Crystals of space group P4/nmm that contain fluorine: calculated minimum direct gap and lattice parameter c

The table below lists the minimum direct gap and lattice parameter c of 10 crystals of space group P4/nmm that contain fluorine, calculated with optB88-vdW in SIESTA. The mean atomic mass column needs no calculation, since it is fixed by the formula of each crystal.

| crystal | mean atomic mass (u) | minimum direct gap (eV) | c (Å) |
|---|---|---|---|
| CaClF | 32 | 5.9 | 6.760 |
| CaCdPF | 51 | 1.3 | 8.721 |
| LaSF | 63 | 1.5 | 6.981 |
| BaClF | 64 | 5.8 | 7.270 |
| CaMgBiF | 73 | 1.1 | 9.351 |
| BaBrF | 79 | 5.2 | 7.487 |
| CaZnBiF | 83 | 0.4 | 9.380 |
| CdPbPF | 92 | 1.1 | 9.243 |
| BaIF | 94 | 4.2 | 7.987 |
| CaCdBiF | 95 | 0.4 | 9.473 |

On the whole, the larger the minimum direct gap, the smaller the lattice parameter c. The trend has exceptions. BaBrF has a larger minimum direct gap than LaSF (5.2 eV against 1.5 eV), yet its lattice parameter c, 7.487 Å, is larger than that of LaSF, 6.981 Å.

The lattice parameter c climbs without a break along BaClF 7.270 Å, BaBrF 7.487 Å, BaIF 7.987 Å, where one element is replaced by the one below it in the periodic table. CaCdBiF has the largest lattice parameter c in the set, at 9.473 Å, while the smallest lattice parameter c belongs to CaClF, at 6.760 Å. Averaged over the 3 crystals that contain bismuth, the lattice parameter c is 9.401 Å. For the remaining crystals the mean is 7.778 Å.